What follows is a table of density of states near the Fermi level and work function for 18 films that contain tantalum, computed with PBEsol in Quantum ESPRESSO.

| crystal | crystal structure | film | DOS within 0.2 eV of the Fermi level (states/eV per atom) | work function (eV) |
|---|---|---|---|---|
| TaMo(100) | Cmmm | 6.4 Å | 1.8 | 4.01 |
| Ti3Ta2(11-20) | – | 7 Å, Ta at the surface | 1.4 | 3.88 |
| Ta3Fe(001) | – | 13 Å, Fe at the surface | 1.3 | 4.35 |
| TaNb(100) | Cmmm | 8.2 Å | 0.9 | 3.71 |
| Ta3Mo3N4(110) | P4mm | 4.3 Å | 0.9 | 3.64 |
| Zr3Hf2Ta5N5(100) | – | 8 Å, Hf at the surface | 0.8 | 4.00 |
| Zr3Ta5Nb2N5(100) | – | 8 Å, Nb at the surface | 0.8 | 4.21 |
| Ta2Nb2C3(11-20) | R3m | 6.2 Å | 0.7 | 3.90 |
| Hf3TaAl4(110) | – | 12 Å, Ta at the surface | 0.7 | 3.93 |
| TaSiGe(0001) | P3_212 | 11.1 Å | 0.7 | 4.32 |
| Ta2C(11-20) | – | 8 Å, Ta at the surface | 0.6 | 3.68 |
| TaNbN(11-20) | P3m1 | 7.7 Å | 0.6 | 3.69 |
| Zr3Ta5Al2N5(100) | – | 8 Å, Al at the surface | 0.5 | 4.33 |
| Ta2NbN3(11-20) | – | 9 Å, Nb at the surface | 0.5 | 4.09 |
| Ta2WN3(11-20) | – | 9 Å, W at the surface | 0.4 | 4.83 |
| Ta2NbC3(001) | I4/mmm | 13.3 Å | 0.3 | 3.80 |
| Zr2TaC2N(001) | I4/mmm | 20.5 Å | 0.3 | 3.00 |
| TaSiC2(10-10) | P6_3mc | 8.3 Å | 0.2 | 4.95 |

The highest density of states near the Fermi level in the table belongs to TaMo(100) at 1.8 states/eV per atom, and the lowest to TaSiC2(10-10) at 0.2 states/eV per atom. In this table, density of states near the Fermi level and work function don't appear to be related in any clear way. Splitting the table, the 5 crystals that contain carbon average 0.4 states/eV per atom in density of states near the Fermi level, and the others 0.9 states/eV per atom.